**Crystals that contain zinc: formation energy, density of states near the Fermi level, volume per atom and band gap**

This table covers 12 crystals that contain zinc. For each, it gives the formation energy, density of states near the Fermi level, volume per atom and band gap, calculated with PBE in VASP 6.6.1.

| crystal | structure | formation energy (eV/atom) | DOS within 0.2 eV of the Fermi level (states/eV per atom) | volume per atom (Å³) | band gap (eV) |
|---|---|---|---|---|---|
| MnZn2CdO4 | P3m1 | −1.2740 | 0.1 | 13.77 | 0.000 |
| Zn3SnS4 | P4/mmm | −0.4030 | 0.2 | 18.78 | 0.000 |
| MnZnPI | P3m1 | −0.0810 | 0.2 | 23.52 | 0.000 |
| Zn3Ge | I4/mmm | 0.1262 | 0.3 | 16.40 | 0.000 |
| Zn6AlSb | R-3m | 0.1082 | 0.3 | 18.21 | 0.000 |
| ZrZn3 | P6_3/mmc | −0.2811 | 0.4 | 16.50 | 0.000 |
| ZnGaHgBi2 | P2/m | 0.1562 | 0.4 | 28.99 | 0.000 |
| Zn3InAs2P | P-6m2 | −0.0614 | 0.4 | 21.57 | 0.000 |
| ZnGeAsN | P3m1 | 0.3160 | 0.5 | 17.32 | 0.000 |
| Mn3ZnTe4 | P-3m1 | −0.0940 | 0.6 | 23.35 | 0.000 |
| Gd3ZnC | Pm-3m | −0.2510 | 0.7 | 24.10 | 0.000 |
| LaZnCu | Imm2 | −0.2890 | 0.8 | 21.49 | 0.000 |

The formation energy is highest for ZnGeAsN, at 0.3160 eV/atom, and lowest for MnZn2CdO4, at −1.2740 eV/atom. No clear trend connects the volume per atom with the formation energy in this set. On average, the formation energy is −0.4830 eV/atom for the 3 crystals that contain manganese. For the rest, it is −0.0643 eV/atom.